Here we look at 8 point defects in crystals that contain aluminium. The table shows their distance to the site's neighbours and change in volume per atom. We calculated these values with r2SCAN, using VASP 6.6.1.

```json
[
  {"crystal": "Al2Rh", "crystal structure": "antifluorite", "defect": "Si-doped, cell of 24 atoms", "mean distance to neighbours (Å)": 2.43, "change in volume (%)": -0.71},
  {"crystal": "Al3PN2", "crystal structure": "P3m1", "defect": "25% C", "mean distance to neighbours (Å)": 1.94, "change in volume (%)": 0.94},
  {"crystal": "ScAlO3", "crystal structure": "R3c", "defect": "12.5% Zr", "mean distance to neighbours (Å)": 2.16, "change in volume (%)": 0.62},
  {"crystal": "Sc3Al2GaN6", "crystal structure": "Cm", "defect": "5.56% O", "mean distance to neighbours (Å)": 2.05, "change in volume (%)": -0.60},
  {"crystal": "AlMo4S8", "crystal structure": "F-43m", "defect": "Br-doped, cell of 26 atoms", "mean distance to neighbours (Å)": 2.49, "change in volume (%)": 0.73},
  {"crystal": "Al3InSb4", "crystal structure": "P-43m", "defect": "6.25% Ge", "mean distance to neighbours (Å)": 2.52, "change in volume (%)": -1.41},
  {"crystal": "AlCu", "crystal structure": "C2/m", "defect": "20% Sn", "mean distance to neighbours (Å)": 2.81, "change in volume (%)": 6.68},
  {"crystal": "LiAl", "crystal structure": "Fd-3m", "defect": "3.12% Zn", "mean distance to neighbours (Å)": 2.66, "change in volume (%)": -0.65}
]
```

The change in volume per atom and the distance to the site's neighbours do not follow each other in any clear way. Knowing one does not tell you the other in this table.